Computed net spin moment per atom, work function and density of states near the Fermi level of films with (110) faces that contain platinum

This page collects the net spin moment per atom, work function and density of states near the Fermi level of 7 films with (110) faces that contain platinum, as calculated with LDA in SIESTA 5.4.2. The crystal structures were relaxed beforehand with PBE.

<table>
<tr><th>crystal</th><th>crystal structure</th><th>film</th><th>net moment per atom (μB)</th><th>work function (eV)</th><th>DOS within 0.2 eV of the Fermi level (states/eV per atom)</th></tr>
<tr><td>FeHgPt2(110)</td><td>P4/mmm</td><td>8.1 Å</td><td>0.922</td><td>4.817</td><td>0.7</td></tr>
<tr><td>Fe3Co2Pt(110)</td><td>P4/mmm</td><td>5.9 Å</td><td>2.085</td><td>4.917</td><td>0.9</td></tr>
<tr><td>Al2CoPt(110)</td><td>P4/mmm</td><td>8.5 Å</td><td>0.000</td><td>4.975</td><td>0.5</td></tr>
<tr><td>Ni3Pt(110)</td><td>C2/m</td><td>8.8 Å</td><td>0.627</td><td>5.095</td><td>1.7</td></tr>
<tr><td>NiPt(110)</td><td>P4/mmm</td><td>7.7 Å</td><td>0.502</td><td>5.335</td><td>1.7</td></tr>
<tr><td>FeNiPt2(110)</td><td>P4/mmm</td><td>3.8 Å</td><td>1.220</td><td>5.402</td><td>1.5</td></tr>
<tr><td>Ni5Pt(110)</td><td>Pmmm</td><td>8.4 Å</td><td>0.633</td><td>5.462</td><td>1.8</td></tr>
</table>

The net spin moment per atom ranges from 0.000 μB for Al2CoPt(110) up to 2.085 μB for Fe3Co2Pt(110). There is no clear trend linking the work function to the net spin moment per atom in this set. The 3 crystals that contain iron have a mean net spin moment per atom of 1.409 μB, compared with 0.441 μB for the rest.